### Data on maximum zone-centre phonon frequency without LO shift, mean nearest-neighbour distance and density for crystals that contain oxygen

Covered here: 8 crystals that contain oxygen, each with its maximum zone-centre phonon frequency without LO shift, mean nearest-neighbour distance and density as calculated by PBE+D3 in CP2K 2026.2.

```
crystal          max. phonon at Γ, no LO shift (cm⁻¹)  mean nearest-neighbour distance (Å)  density (g/cm³)
Cu2O (Pn-3m)                                    628.0                                1.862              6.0
SnO (P4/nmm)                                    445.2                                2.270              6.0
Bi4PBrO4 (C2/m)                                 467.2                                2.440              8.5
SiO2 (R32)                                     1127.8                                1.621              2.1
SnO2 (rutile)                                   699.9                                2.093              6.6
Li3ClO (Pm-3m)                                  592.9                                2.076              2.1
Bi4PIO4 (C2/m)                                  457.0                                2.455              8.5
SnO2 (R32)                                      782.7                                1.961              3.2
```

Values of maximum zone-centre phonon frequency without LO shift range from 445.2 cm⁻¹ for SnO up to 1127.8 cm⁻¹ for SiO2. As a rule, though not always, the entries with a higher maximum zone-centre phonon frequency without LO shift show a smaller mean nearest-neighbour distance. Consider Bi4PBrO4 and SnO. Although the maximum zone-centre phonon frequency without LO shift of Bi4PBrO4 is higher (467.2 cm⁻¹ against 445.2 cm⁻¹), its mean nearest-neighbour distance is larger: 2.440 Å against 2.270 Å.